The table below lists the defect formation energy and outward shift of the neighbours of 10 point defects in crystals that contain titanium, as calculated with MACE-MPA-0 in MACE.

```
crystal,crystal structure,defect,defect formation energy (eV),mean outward shift of neighbours (Å)
BaTiO3,P4mm,"Ba vacancy, cell of 29 atoms",8.23,0.059
HfTiO4,P2_1,"O vacancy (site 1 of 4), cell of 23 atoms",4.84,0.095
Ti5Ge3O,P6_3/mcm,"O vacancy, cell of 35 atoms",4.67,0.058
ZrTiN2,R-3m,"Ti vacancy, cell of 27 atoms",3.29,0.115
HfTi4N5,R-3m,"N vacancy (site 2 of 3), cell of 39 atoms",3.02,0.036
Zr2Ti2CN3,R3m,"N vacancy (next to 3 Ti and 3 Zr), cell of 31 atoms",2.88,0.054
TiMn2B6,R-3m,"Mn vacancy, cell of 35 atoms",1.96,-0.032
Ti3Co3SiGe2,P-6,"Co-on-Ge antisite (next to 3 Co and 6 Ti), cell of 27 atoms",1.73,-0.074
TiAl4Cu,Cmmm,"Ti-on-Al antisite (site 5 of 5), cell of 24 atoms",0.84,-0.083
TiTaSi2,R-3m,"Ta-on-Ti antisite, cell of 28 atoms",0.77,0.034
```

- Among the crystals in the table, the Ti vacancy in ZrTiN2 has the largest outward shift of the neighbours, at 0.115 Å, while the Ti-on-Al antisite in TiAl4Cu has the smallest, at −0.083 Å.
- As a rule, those crystals whose defect formation energy is higher also have an outward shift of the neighbours that is larger.
- An exception is the Ba vacancy in BaTiO3 compared with the Ti vacancy in ZrTiN2. Its defect formation energy is higher: 8.23 eV versus 3.29 eV. Its outward shift of the neighbours is smaller: 0.059 Å versus 0.115 Å.
- Averaged over the 3 crystals that contain oxygen, the outward shift of the neighbours is 0.071 Å. For the remaining crystals the average is 0.007 Å.

The energies listed refer to neutral defects and to exchange of atoms with the pure elements.